# Results for films with (010) faces: density of states near the Fermi level and work function

The table below lists density of states near the Fermi level and work function for 14 films with (010) faces. All values were calculated at the LDA level with CP2K. Structures were taken from a prior relaxation with PBE.

| crystal | crystal structure | film | DOS within 0.2 eV of the Fermi level (states/eV per atom) | work function (eV) |
|---|---|---|---|---|
| La2CdSi(010) | Amm2 | 6.8 Å | 1.160 | 3.2 |
| CuAgO2(010) | C2/m | 4.2 Å | 1.145 | 5.6 |
| ZrNi(010) | Cmcm | 10.0 Å | 0.935 | 3.9 |
| AgMo4(010) | Fmmm | 8.8 Å | 0.868 | 5.0 |
| ZrTiN(010) | Cmmm | 15.4 Å | 0.830 | 3.6 |
| Ca2AgSi(010) | Amm2 | 3.9 Å | 0.725 | 2.5 |
| CoNiGe2(010) | Pmn2_1 | 16.0 Å | 0.699 | 4.7 |
| MnNiP(010) | Pnma | 3.4 Å | 0.697 | 4.5 |
| TiAl6Mo(010) | C2/m | 5.7 Å | 0.644 | 4.5 |
| ZrTi3N4(010) | C2/m | 4.6 Å | 0.547 | 3.6 |
| CoNiB2(010) | Pmc2_1 | 11.7 Å | 0.544 | 5.3 |
| ZrTi5N6(010) | C2/m | 4.6 Å | 0.493 | 3.8 |
| ZrTi2N3(010) | Immm | 8.8 Å | 0.486 | 3.1 |
| ZrGa2(010) | Cmmm | 13.0 Å | 0.359 | 4.2 |

In this table the density of states near the Fermi level is highest for La2CdSi(010) and lowest for ZrGa2(010), with values of 1.160 states/eV per atom and 0.359 states/eV per atom. The density of states near the Fermi level and the work function show no consistent trend with respect to each other here. Averaged over the 3 crystals that contain silver, the density of states near the Fermi level is 0.913 states/eV per atom, against 0.672 states/eV per atom for the remaining crystals. With almost equal densities of states near the Fermi level, 1.160 states/eV per atom for La2CdSi(010) and 1.145 states/eV per atom for CuAgO2(010), the two crystals differ clearly in work function, at 3.2 eV and 5.6 eV.